Crystals of three elements: band gaps

Below are the band gaps of 13 crystals of three elements. The values come from optB88-vdW calculations done in VASP, not from measurement. The crystal structures were relaxed beforehand with r2SCAN+D3(BJ), a different method from the one used for these values. No calculation was needed for the mean atomic mass, which is given by the formula.

```
crystal	band gap (eV)	mean atomic mass (u)
PtTeSe (P3m1)	0.00	133.9
W2Se3S (P-6m2)	0.53	106.1
W2Se3S (C2/m)	0.92	106.1
Ga3InTe4 (P3m1)	0.36	104.3
Mo4Te3Se5 (Pm)	0.73	96.8
Sn2Se3S (P-6m2)	0.00	84.4
Ga3InSe4 (P3m1)	0.58	80.0
Mo2Se3S (P-6m2)	0.37	76.8
ZnGe2H6 (P2_1/c)	2.48	24.1
H2C3S2 (P2_1/c)	1.28	14.6
ZnH6C2 (P2_1/c)	4.30	10.6
H3C3S (P2_1/c)	1.41	10.2
H3C4O (P2_1/c)	2.76	8.4
```

- Averaged over the 5 crystals that contain hydrogen, the band gap is 2.45 eV. For the rest it is 0.44 eV.
- In most cases, the crystal with the larger band gap has the lower mean atomic mass.
- An example that does not fit is W2Se3S (C2/m), whose band gap (0.92 eV) is larger than that of Mo2Se3S (0.37 eV), although its mean atomic mass (106.1 u) is higher than that of Mo2Se3S (76.8 u).